# Films that contain copper: work function and density of states near the Fermi level

All 6 films that contain copper in the table were run with RPBE in VASP 6.6.1, and the columns give work function and density of states near the Fermi level. Structures came from an earlier relaxation with PBEsol.

```
crystal         crystal structure                    film  work function (eV)  DOS within 0.2 eV of the Fermi level (states/eV per atom)
ZrCu2P2(0001)               P-3m1                  12.2 Å               4.393                                                        0.2
Cu2AuSn(10-10)                  –  7 Å, Au at the surface               4.591                                                        0.4
CuSn(10-10)                     –  7 Å, Sn at the surface               4.054                                                        0.5
ZrCuSiAs(100)              P4/nmm                   5.5 Å               4.447                                                        0.6
CoCu(11-20)               WC type                   6.1 Å               4.295                                                        1.0
TaCu2Sn(10-10)                  –  7 Å, Ta at the surface               4.494                                                        1.1
```

No clear trend links density of states near the Fermi level to work function in this set. The largest work function in the table belongs to Cu2AuSn(10-10) at 4.591 eV, and the smallest to CuSn(10-10) at 4.054 eV.